### Computed minimum direct gaps for crystals of space group P4/nmm that contain oxygen

The table below lists the minimum direct gaps of 7 crystals of space group P4/nmm that contain oxygen, calculated with PBEsol in FLEUR. The structures themselves were relaxed with PBE, not with the method used for the values. Unlike the other columns, the mean atomic mass comes from the chemical formula, not from the calculations.

| crystal | mean atomic mass (u) | minimum direct gap (eV) |
|---|---|---|
| LaIO | 94 | 3.30 |
| LaCuTeO | 87 | 1.17 |
| LaCuSeO | 74 | 1.40 |
| LaClO | 63 | 3.98 |
| LaCuSO | 63 | 1.60 |
| YClO | 47 | 4.99 |
| ScClO | 32 | 4.14 |

The minimum direct gap ranges from 1.17 eV for LaCuTeO up to 4.99 eV for YClO. Crystals with a larger minimum direct gap mostly have a lower mean atomic mass. Not every pair follows this. For LaIO and LaCuSeO the minimum direct gap is 3.30 eV and 1.40 eV, and the mean atomic mass is 94 u and 74 u, so LaIO has the larger minimum direct gap but the higher mean atomic mass. A series in which one element moves down its group shows the minimum direct gap decreasing at every step: LaCuSO 1.60 eV, LaCuSeO 1.40 eV, LaCuTeO 1.17 eV. Some of these crystals exist only on paper, and calculations like these do not show which of them can be made.